**Table of maximum zone-centre phonon frequency without LO shift, Young's modulus and volume per atom for crystals of space group Fmmm**

For 15 crystals of space group Fmmm, the maximum zone-centre phonon frequency without LO shift, Young's modulus and volume per atom were calculated with PET-OMAD-S, using UPET 0.3.1, and are given below.

| crystal | max. phonon at Γ, no LO shift (cm⁻¹) | Young's modulus (GPa) | volume per atom (Å³) |
|---|---|---|---|
| TaMoSi | 447.57 | 270 | 14.992 |
| VW2Si6 | 432.82 | 378 | 13.117 |
| TaW2Si6 | 402.15 | 364 | 13.700 |
| NbW2Si6 | 397.16 | 355 | 13.705 |
| ZrTaSi | 385.51 | 228 | 17.131 |
| AlW6 | 343.84 | 271 | 15.534 |
| VW2 | 267.66 | 257 | 14.860 |
| TiMo4 | 247.77 | 196 | 15.346 |
| Ti2W5 | 243.48 | 205 | 15.685 |
| Ta2WMo2 | 223.64 | 197 | 16.271 |
| TaW6 | 202.66 | 283 | 15.940 |
| Nb2Ag | 202.17 | 111 | 17.161 |
| Nb3W2 | 197.61 | 157 | 16.750 |
| Ta2Mo | 194.28 | 124 | 16.802 |
| Ta2Ag | 163.43 | 117 | 17.207 |

Crystals with a higher Young's modulus mostly had a smaller volume per atom. One counterexample was ZrTaSi, whose Young's modulus of 228 GPa was higher than that of TiMo4, at 196 GPa. Its volume per atom, 17.131 Å³, was nevertheless larger than the 15.346 Å³ found for TiMo4. No crystal in the table had a volume per atom above that of Ta2Ag, which was 17.207 Å³, or below that of VW2Si6, which was 13.117 Å³.